This table holds calculated gap between filled and empty levels and maximum atomic spin moment for 6 sulfur-doped crystals. The method was LDA, and the program was SIESTA 5.4.2. Before these calculations, the geometries were relaxed with PBE.

| crystal | crystal structure | defect | gap between filled and empty levels (eV) | max. spin moment of an atom (μB) |
|---|---|---|---|---|
| Cs2PtCl6 | Fm-3m | S-doped, cell of 36 atoms | 0.00 | 0.813 |
| CsK3Br4 | Im-3m | S-doped, cell of 32 atoms | 0.00 | 0.840 |
| Rb3BrCl2 | P-6m2 | S-doped, cell of 24 atoms | 0.00 | 0.909 |
| Si3N4 | P31c | S-doped, cell of 28 atoms | 0.15 | 0.314 |
| SrI2 | Pnma | S-doped, cell of 24 atoms | 0.32 | 0.784 |
| Mg2ZnCl6 | – | S-doped, sheet, cell of 27 atoms | 0.44 | 0.692 |

In most cases, where the gap between filled and empty levels is larger, the maximum atomic spin moment is smaller. The trend fails for S-doped SrI2 against S-doped Si3N4. Gap between filled and empty levels: 0.32 eV and 0.15 eV. Maximum atomic spin moment: 0.784 μB and 0.314 μB. The maximum atomic spin moment of S-doped SrI2 is larger despite the larger gap between filled and empty levels.